### Calculated band gap and effective hole mass of crystals of space group Pmm2 that contain chlorine

In the following table, 7 crystals of space group Pmm2 that contain chlorine are compared by their band gap and effective hole mass, each value calculated with PBEsol in VASP.

| crystal | band gap (eV) | hole mass (mₑ) |
|---|---|---|
| Cs2Pb2Br3Cl3 | 1.690 | 0.171 |
| CsRbPb2IBr2Cl3 | 1.560 | 0.196 |
| Cs2Pb2IBr2Cl3 | 1.521 | 0.199 |
| Cs2Sn2Br3Cl3 | 0.390 | 0.045 |
| CsGeI2Cl | 0.671 | 0.093 |
| CsSnIBrCl | 0.533 | 0.156 |
| Rb2Pb2IBr2Cl3 | 1.598 | 0.207 |

- With 0.207 mₑ, Rb2Pb2IBr2Cl3 shows the largest effective hole mass of the set, whereas Cs2Sn2Br3Cl3, at 0.045 mₑ, shows the smallest effective hole mass.
- A tendency can be seen for the band gap to be larger in crystals whose effective hole mass is larger.
- Cs2Pb2IBr2Cl3 and Cs2Pb2Br3Cl3 run against this tendency: the effective hole mass of Cs2Pb2IBr2Cl3 is larger (0.199 mₑ against 0.171 mₑ), yet its band gap is smaller (1.521 eV against 1.690 eV).
- Averaged over the 4 crystals that contain lead, the effective hole mass is 0.193 mₑ. For the remaining crystals the mean is 0.098 mₑ.